The table lists the maximum zone-centre phonon frequency without LO shift, bulk modulus and formation energy of 11 crystals of space group Imm2, calculated with MACE-MPA-0 in MACE 0.3.16. Mean atomic mass is determined by the formula and was not computed.

```
crystal      max. phonon at Γ, no LO shift (cm⁻¹)  bulk modulus (GPa)  formation energy (eV/atom)  mean atomic mass (u)
Hf2Ti3C2N3                                  614.5               274.5                       −1.47                 56.66
Fe3CoB4                                     771.6               253.3                       −0.37                 33.71
TiMo3CN                                     575.9               207.5                       −0.38                 60.29
Al2CoRh                                     344.5               196.1                       −0.83                 53.95
Si7Ge3C4                                    594.6               121.7                        0.19                 33.04
Al3Co                                       361.0               112.4                       −0.24                 34.97
Al3AsP2                                     412.0                93.5                       −0.58                 36.30
La2AlPtSi2                                  364.4                81.4                       −0.94                 92.68
AlIn2As2P                                   370.8                67.0                       −0.33                 72.91
Al2Ga2InSb5                                 288.2                48.7                       −0.15                 91.70
ZnCdHgTe3                                   156.6                37.7                       −0.38                126.86
```

The bulk modulus of Hf2Ti3C2N3, 274.5 GPa, is the maximum of the set. The minimum, 37.7 GPa, belongs to ZnCdHgTe3. Crystals with a higher maximum zone-centre phonon frequency without LO shift tend to have a higher bulk modulus. Al3AsP2 deviates from this trend: its maximum zone-centre phonon frequency without LO shift (412.0 cm⁻¹) exceeds that of Al2CoRh (344.5 cm⁻¹), yet its bulk modulus (93.5 GPa) is lower than that of Al2CoRh (196.1 GPa). Crystals that contain carbon (3 in total) show a mean bulk modulus of 201.2 GPa, compared with 111.3 GPa for the others.